Crystals that contain magnesium and their effective electron mass and band gap

The following table gives the effective electron mass and band gap for 14 crystals that contain magnesium. Every entry is the result of a PBEsol calculation performed with Quantum ESPRESSO.

```
crystal	structure	electron mass (mₑ)	band gap (eV)
Mg2VBO6	R3	2.852	2.96
MgNb2O6	P2_1/c	2.629	3.17
MgF2	Pa-3	0.496	6.80
MgP2O6	P4_2/mnm	0.486	2.68
Mg4ZrSnO8	P2/m	0.414	3.51
MgSiO3	R-3	0.394	6.03
MgSb2O6	C2/m	0.283	1.47
MgZnO2	Pmc2_1	0.269	2.05
Mg3CdI2N2	Cmm2	0.267	0.96
MgZnGeSnO6	R3	0.259	2.38
Mg2HgO3	P-3m1	0.210	0.73
Mg4TeSe2S	Cm	0.194	1.89
MgZn3Se4	R3m	0.108	1.37
MgHgSe2	Pm	0.070	0.40
```

On the whole, crystals with a larger effective electron mass also have a larger band gap, although the rule is not without exceptions. A counterexample: Mg2VBO6 (effective electron mass 2.852 mₑ, band gap 2.96 eV) and MgSiO3 (effective electron mass 0.394 mₑ, band gap 6.03 eV). The effective electron mass of Mg2VBO6 is larger, yet its band gap is smaller. The largest effective electron mass in the table belongs to Mg2VBO6 and the smallest to MgHgSe2.